Calculations with PBEsol in ABINIT 10.8.3 gave the minimum direct gap and surface energy listed here for 10 films with (010) faces.

```
crystal         crystal structure    film  minimum direct gap (eV)  surface energy (J/m²)
TiSiN2O(010)                   Cc  11.6 Å                    1.866                    1.6
Ge2SiN4(010)               P2_1/m   6.1 Å                    1.383                    2.3
GaAl3N4(010)                   Cm   7.8 Å                    2.456                    2.3
AlHO2(010)                   Pnma   7.1 Å                    3.925                    1.9
AlH3(010)                    Pnnm   3.7 Å                    3.173                    0.5
AlBN2(010)                     Cm   8.1 Å                    2.122                    1.5
AlGa2AsP2(010)                 Cm   7.8 Å                    1.292                    0.8
Al2GaP3(010)                 Imm2  17.4 Å                    1.597                    1.0
Y2Si2O7(010)               P2_1/c  16.2 Å                    4.258                    1.1
ZrHfO4(010)                P2_1/m   7.1 Å                    3.580                    1.1
```

The minimum direct gap and the surface energy did not appear to be related in any clear way here. Across the table, the 4 crystals that contain nitrogen had a mean surface energy of 1.9 J/m², and the others one of 1.1 J/m².